Point defects in crystals that contain germanium: calculated maximum gap near the Fermi level and outward shift of the neighbours

Listed below are the maximum gap near the Fermi level and outward shift of the neighbours of 11 point defects in crystals that contain germanium. All values were calculated at the r2SCAN level, with VASP 6.6.1 used throughout.

| crystal | crystal structure | defect | max. gap near the Fermi level (eV) | mean outward shift of neighbours (Å) |
|---|---|---|---|---|
| Si3GeO8 | Cmmm | Ge-on-Si antisite (site 1 of 2), cell of 24 atoms | 4.70 | 0.06 |
| Ge2Sb2Se5 | – | Sb-on-Ge antisite, sheet, cell of 36 atoms | 0.73 | 0.06 |
| HfSi3Ge2N8 | C2 | Ge vacancy, cell of 27 atoms | 1.23 | −0.29 |
| Mg2Ge | antifluorite | Mg vacancy, cell of 23 atoms | 0.52 | 0.04 |
| Ge2SiN4 | P2_1/m | Si-on-Ge antisite (site 2 of 2), cell of 28 atoms | 3.47 | −0.08 |
| GeSb2Te4 | – | Sb vacancy (site 1 of 2), sheet, cell of 27 atoms | 0.69 | −0.06 |
| Ge7Te6Se | R3 | Ge-on-Te antisite (site 1 of 2), cell of 28 atoms | 0.41 | −0.19 |
| Si2Ge3Sn | I-4m2 | Sn-on-Ge antisite (next to 2 Si and 2 Sn), cell of 30 atoms | 0.38 | 0.13 |
| ZrHfGe2O8 | I-4 | Hf-on-Ge antisite (site 1 of 2), cell of 24 atoms | 4.85 | 0.18 |
| Mg8SiGe3 | Pm-3m | Si-on-Ge antisite, cell of 24 atoms | 0.34 | 0.00 |
| SiGe | P-6m2 | Ge-on-Si antisite, cell of 36 atoms | 0.55 | 0.04 |

No clear relation between the outward shift of the neighbours and the maximum gap near the Fermi level is apparent in this table. The outward shift of the neighbours ranges from −0.29 Å for the Ge vacancy in HfSi3Ge2N8 to 0.18 Å for the Hf-on-Ge antisite in ZrHfGe2O8.